Here we turn to 8 films that contain zinc, whose ionisation energy, electron affinity and band gap were calculated with PBE. All calculations were made in CP2K, and the table below sets out the results. The crystal structures had been relaxed beforehand with another method, PBEsol.

```
crystal,crystal structure,film,ionisation energy (eV),electron affinity (eV),band gap (eV)
ZnP2(001),P4_32_12,13.8 Å,4.97,3.49,1.486
Mg3Zn2O5(110),I4/mmm,4.2 Å,5.06,2.91,2.148
ZnCd2Te2S(11-20),P3m1,6.5 Å,5.32,3.60,1.716
Mg5Zn5Te4Se6(11-20),–,"10 Å, Te at the surface",5.67,3.39,2.280
ZnCdHgS3(11-20),P3m1,6.0 Å,5.83,4.20,1.634
ZnCdSeS(11-20),P3m1,8.1 Å,5.96,3.95,2.015
ZnS(10-10),wurtzite,16.4 Å,5.97,3.67,2.299
ZnSn2O5(001),Cmcm,10.3 Å,6.60,5.82,0.785
```

As a broad tendency, the crystals with the higher ionisation energy are also those with the larger electron affinity, but the tendency admits exceptions. The tendency does not hold for ZnS(10-10) and ZnCdHgS3(11-20). Here the crystal with the higher ionisation energy, ZnS(10-10) (5.97 eV against 5.83 eV), has the smaller electron affinity: 3.67 eV against 4.20 eV. The electron affinity spans a range from 2.91 eV for Mg3Zn2O5(110) up to 5.82 eV for ZnSn2O5(001).